## Computed densities of states near the Fermi level of crystals of space group F-43m

Here are 13 crystals of space group F-43m with their densities of states near the Fermi level. None of these numbers were measured. They come from SCAN calculations run in VASP. The crystal structures were relaxed beforehand with a different method, r2SCAN. No calculation went into the mean atomic mass. The formula determines it.

```
crystal     DOS within 0.2 eV of the Fermi level (states/eV per atom)  mean atomic mass (u)
Li2AuSb                                                          0.08                  83.2
MgCu4Sn                                                          0.14                  66.2
BaSrTiNbO6                                                       0.21                  46.2
TaAlAgRu                                                         0.88                 104.2
VTlAgF6                                                          0.92                  53.0
VInAgF6                                                          0.91                  43.1
TaAlNiAg                                                         0.46                  93.6
BaSrHfNbO6                                                       0.22                  59.2
CaAu5                                                            0.29                 170.8
Cu2AuSb                                                          0.42                 111.5
CdAu5                                                            0.23                 182.9
BaSrZrNbO6                                                       0.21                  50.5
CsHgMoS4                                                         0.58                  79.7
```

VTlAgF6 has the highest density of states near the Fermi level in the table, at 0.92 states/eV per atom. Li2AuSb has the lowest, at 0.08 states/eV per atom. The density of states near the Fermi level and the mean atomic mass vary here without a clear connection. Split the table in two. The 4 crystals that contain silver average 0.79 states/eV per atom in density of states near the Fermi level, the rest 0.26 states/eV per atom.